Exercise: comparing elastic constant C11, elastic constant C44, formation energy and maximum zone-centre phonon frequency without LO shift across crystals that contain niobium

Using PET-MAD-S 1.6 as implemented in UPET, the elastic constant C11, elastic constant C44, formation energy and maximum zone-centre phonon frequency without LO shift were calculated for 17 crystals that contain niobium. The results are shown below.

```json
[
  {"crystal": "NbW4MoC6 (P-6m2)", "C11 (GPa)": 575, "C44 (GPa)": 193.7, "formation energy (eV/atom)": -0.261, "max. phonon at Γ, no LO shift (cm⁻¹)": 787.3},
  {"crystal": "Sc2Nb2CN3 (R-3m)", "C11 (GPa)": 399, "C44 (GPa)": 147.6, "formation energy (eV/atom)": -1.338, "max. phonon at Γ, no LO shift (cm⁻¹)": 675.7},
  {"crystal": "TiNb5N6 (P-6m2)", "C11 (GPa)": 489, "C44 (GPa)": 169.4, "formation energy (eV/atom)": -1.440, "max. phonon at Γ, no LO shift (cm⁻¹)": 673.5},
  {"crystal": "Ta5NbC6 (P-3m1)", "C11 (GPa)": 424, "C44 (GPa)": 201.8, "formation energy (eV/atom)": -0.727, "max. phonon at Γ, no LO shift (cm⁻¹)": 624.1},
  {"crystal": "Ta4Nb3C7 (R-3m)", "C11 (GPa)": 402, "C44 (GPa)": 191.3, "formation energy (eV/atom)": -0.724, "max. phonon at Γ, no LO shift (cm⁻¹)": 607.9},
  {"crystal": "TaNb6C7 (P-6m2)", "C11 (GPa)": 412, "C44 (GPa)": 17.4, "formation energy (eV/atom)": -0.338, "max. phonon at Γ, no LO shift (cm⁻¹)": 598.4},
  {"crystal": "Hf2Nb3N5 (R-3m)", "C11 (GPa)": 361, "C44 (GPa)": 159.2, "formation energy (eV/atom)": -1.481, "max. phonon at Γ, no LO shift (cm⁻¹)": 555.4},
  {"crystal": "Ta2Nb3P5 (R-3m)", "C11 (GPa)": 226, "C44 (GPa)": 75.2, "formation energy (eV/atom)": -0.603, "max. phonon at Γ, no LO shift (cm⁻¹)": 434.0},
  {"crystal": "NbAl2Ir (P4/mmm)", "C11 (GPa)": 253, "C44 (GPa)": 105.1, "formation energy (eV/atom)": -0.582, "max. phonon at Γ, no LO shift (cm⁻¹)": 386.6},
  {"crystal": "TiTaNbAl5 (P4/mmm)", "C11 (GPa)": 154, "C44 (GPa)": 78.1, "formation energy (eV/atom)": -0.348, "max. phonon at Γ, no LO shift (cm⁻¹)": 318.5},
  {"crystal": "NbZn (P4/mmm)", "C11 (GPa)": 216, "C44 (GPa)": 122.1, "formation energy (eV/atom)": -0.130, "max. phonon at Γ, no LO shift (cm⁻¹)": 242.5},
  {"crystal": "Nb7Mo (Pm-3)", "C11 (GPa)": 224, "C44 (GPa)": 40.5, "formation energy (eV/atom)": 0.027, "max. phonon at Γ, no LO shift (cm⁻¹)": 236.8},
  {"crystal": "Nb2CuAg (P4mm)", "C11 (GPa)": 162, "C44 (GPa)": 54.4, "formation energy (eV/atom)": 0.162, "max. phonon at Γ, no LO shift (cm⁻¹)": 234.9},
  {"crystal": "NbRu2 (I4/mmm)", "C11 (GPa)": 387, "C44 (GPa)": 40.7, "formation energy (eV/atom)": -0.013, "max. phonon at Γ, no LO shift (cm⁻¹)": 230.6},
  {"crystal": "TaNb2Ru9 (P4/mmm)", "C11 (GPa)": 291, "C44 (GPa)": 148.2, "formation energy (eV/atom)": -0.159, "max. phonon at Γ, no LO shift (cm⁻¹)": 213.3},
  {"crystal": "NbMo (CsCl type)", "C11 (GPa)": 270, "C44 (GPa)": 46.9, "formation energy (eV/atom)": -0.098, "max. phonon at Γ, no LO shift (cm⁻¹)": 205.1},
  {"crystal": "Nb7Mo (I4/mmm)", "C11 (GPa)": 141, "C44 (GPa)": 13.2, "formation energy (eV/atom)": -0.021, "max. phonon at Γ, no LO shift (cm⁻¹)": 197.4}
]
```

Of the crystals in the table, Nb2CuAg has the highest formation energy, 0.162 eV/atom, and Hf2Nb3N5 the lowest, -1.481 eV/atom. If we order the crystals by formation energy, the maximum zone-centre phonon frequency without LO shift mostly falls along the list.

Check NbW4MoC6 and Hf2Nb3N5 for yourself. NbW4MoC6 has the higher formation energy (-0.261 eV/atom, against -1.481 eV/atom for Hf2Nb3N5), yet its maximum zone-centre phonon frequency without LO shift (787.3 cm⁻¹) is higher than that of Hf2Nb3N5 (555.4 cm⁻¹). We see the same departure from the trend for Nb7Mo (Pm-3) and TaNb2Ru9. Although Nb7Mo (Pm-3) has a higher formation energy than TaNb2Ru9 (0.027 eV/atom versus -0.159 eV/atom), its maximum zone-centre phonon frequency without LO shift (236.8 cm⁻¹) is higher than that of TaNb2Ru9 (213.3 cm⁻¹). Splitting the table helps: the 3 crystals that contain nitrogen average -1.420 eV/atom in formation energy, while the others average -0.273 eV/atom.

Whether all of these crystals can be made is not something such calculations reveal. Some have only been studied on paper.